Results for crystals of four elements: minimum direct gaps

Calculations with HSEsol, carried out in VASP, provide the minimum direct gaps of the 7 crystals of four elements listed below. Prior to these calculations, all structures were relaxed with PBEsol. It should be kept in mind that the mean atomic mass follows from the composition and was not calculated.

```
crystal            minimum direct gap (eV)  mean atomic mass (u)
Si2GeSnO8 (P2)                         4.8                    31
GaInAsP (Pmm2)                         1.1                    73
LuGa2InO6 (P-3m1)                      3.8                    53
ZrCdAu6Se6 (R3)                        1.3                   133
Sr2HfTiO6 (Amm2)                       4.6                    50
K2TiSb2S6 (P-3)                        1.4                    51
BaBiClO2 (Cmcm)                        4.3                    83
```

As a rule, though not without exceptions, the crystals with the larger minimum direct gap are those with the lower mean atomic mass. This does not hold for BaBiClO2 and K2TiSb2S6. The minimum direct gap is 4.3 eV for BaBiClO2 and 1.4 eV for K2TiSb2S6, whereas the mean atomic mass is 83 u for BaBiClO2 and 51 u for K2TiSb2S6, so that the mean atomic mass of BaBiClO2 is higher. Separating the 4 crystals that contain oxygen from the rest gives mean minimum direct gaps of 4.4 eV and 1.3 eV, respectively.